Here are the surface energy and mean nearest-neighbour distance I calculated for 10 films with (010) faces, using SevenNet-0 as implemented in SevenNet 0.13.0.

| crystal | crystal structure | film | surface energy (J/m²) | mean nearest-neighbour distance (Å) |
|---|---|---|---|---|
| NiPdSi2(010) | Pmn2_1 | 5.4 Å | 1.09 | 2.388 |
| Te(010) | Pm-3m | 13.7 Å | 0.08 | 3.094 |
| NiRuSi2(010) | Pmn2_1 | 10.9 Å | 1.83 | 2.368 |
| Ga2InAs3(010) | Imm2 | 12.5 Å | 0.47 | 2.503 |
| HfSiO4(010) | Cmmm | 16.4 Å | 1.18 | 1.856 |
| BaSrI2F2(010) | P2_1/m | 4.6 Å | 0.22 | 2.646 |
| Na3Ag2F5(010) | Immm | 9.7 Å | 0.24 | 2.360 |
| GeSn2Te2Se(010) | P2_1/m | 8.7 Å | 0.13 | 2.804 |
| FeTe2(010) | Pnnm | 12.5 Å | 0.57 | 2.506 |
| Ta2O5(010) | Cmmm | 13.0 Å | 0.61 | 1.943 |

No crystal in the table has a mean nearest-neighbour distance above that of Te(010), which is 3.094 Å, or below that of HfSiO4(010), which is 1.856 Å. The mean nearest-neighbour distance tends to move opposite to the surface energy, in the sense that crystals whose surface energy is higher mostly have a smaller mean nearest-neighbour distance. An example that does not follow the pattern is NiPdSi2(010), whose surface energy of 1.09 J/m² exceeds the 0.24 J/m² of Na3Ag2F5(010), while the mean nearest-neighbour distance of NiPdSi2(010) (2.388 Å) is larger than that of Na3Ag2F5(010) (2.360 Å).